For 9 films with (101) faces, the surface energy and mean nearest-neighbour distance were obtained from SevenNet-l3i5 calculations in SevenNet and are collected in the following table.

```
crystal        crystal structure    film  surface energy (J/m²)  mean nearest-neighbour distance (Å)
RhPb2(101)                I4/mcm   8.9 Å                    0.5                                2.780
KFe2As2(101)              I4/mmm   3.6 Å                    1.0                                2.514
CaFe2As2(101)             I4/mmm  11.0 Å                    0.9                                2.446
NiRuSi4(101)              P4/mmm  12.8 Å                    1.1                                2.328
W2B(101)                  I4/mcm   9.1 Å                    3.7                                2.326
HfTaO4(101)               P4/mmm   5.8 Å                    0.8                                2.108
SnO2(101)                 rutile  10.8 Å                    1.4                                2.052
CuO(101)                P4_2/mmc   7.6 Å                    0.6                                1.874
TiO2(101)               P4_2/mnm   9.9 Å                    0.9                                1.842
```

For the crystals in the table, the mean nearest-neighbour distance gives no clear indication of the surface energy. The highest surface energy in the table is found for W2B(101) (3.7 J/m²), and the lowest for RhPb2(101) (0.5 J/m²).